# Table of mean nearest-neighbour distance, elastic constant C44 and elastic constant C11 for crystals that contain titanium

This page collects 11 crystals that contain titanium together with their mean nearest-neighbour distance, elastic constant C44 and elastic constant C11, which we calculated with HSE06 using the unnamed plane-wave code.

```
crystal,mean nearest-neighbour distance (Å),C44 (GPa),C11 (GPa)
Ti7TaC4 (R3m),2.086,66.86,305
HfTiAl4 (F-43m),2.744,95.95,271
Ti7NbC4 (R3m),2.088,66.68,296
HfTi3CN3 (Pm-3m),2.162,186.87,583
Ti3Co2Cu (P4/mmm),2.565,52.60,105
TiO2 (rutile),1.939,132.51,302
TiPtGe (half-Heusler),2.568,94.71,239
TiTaW2 (Heusler),2.767,64.54,301
TiAlAg2 (P4/mmm),2.796,72.22,168
ZrTiAg (P4/nmm),2.851,59.43,149
TiAl (P4/mmm),2.813,125.32,229
```

Sorting the table by mean nearest-neighbour distance shows the elastic constant C11 mostly falling, so crystals with a larger mean nearest-neighbour distance usually have a lower elastic constant C11. The tendency does not hold for TiTaW2 and Ti3Co2Cu. Although the mean nearest-neighbour distance of TiTaW2 is larger (2.767 Å against 2.565 Å), its elastic constant C11 is higher than that of Ti3Co2Cu (301 GPa against 105 GPa). The largest mean nearest-neighbour distance in the table belongs to ZrTiAg (2.851 Å), and the smallest to TiO2 (1.939 Å).